Calculated values of the elastic constant C44 and formation energy follow for 8 crystals of space group P-6m2. The method is PET-OMAD-S, and the program is UPET 0.3.1.

| crystal | C44 (GPa) | formation energy (eV/atom) |
|---|---|---|
| CaLiY6 | 13 | 0.1461 |
| LuMg6Sc | 22 | −0.0123 |
| Pt6RhIr | 33 | 0.0863 |
| Sc2Zn2P2C | 39 | −0.5340 |
| LaSb2As3 | 47 | −0.3440 |
| Hf2Be2AlSb | 95 | −0.2212 |
| HfNbV2N4 | 134 | −1.3734 |
| TaNb5As6 | 153 | −0.7161 |

In the table, CaLiY6 has the highest formation energy, at 0.1461 eV/atom, and HfNbV2N4 has the lowest formation energy, at −1.3734 eV/atom. Crystals with a higher formation energy mostly have a lower elastic constant C44. An exception: Hf2Be2AlSb, with a higher formation energy than Sc2Zn2P2C (−0.2212 eV/atom against −0.5340 eV/atom), has an elastic constant C44 of 95 GPa, which is higher than the 39 GPa of Sc2Zn2P2C.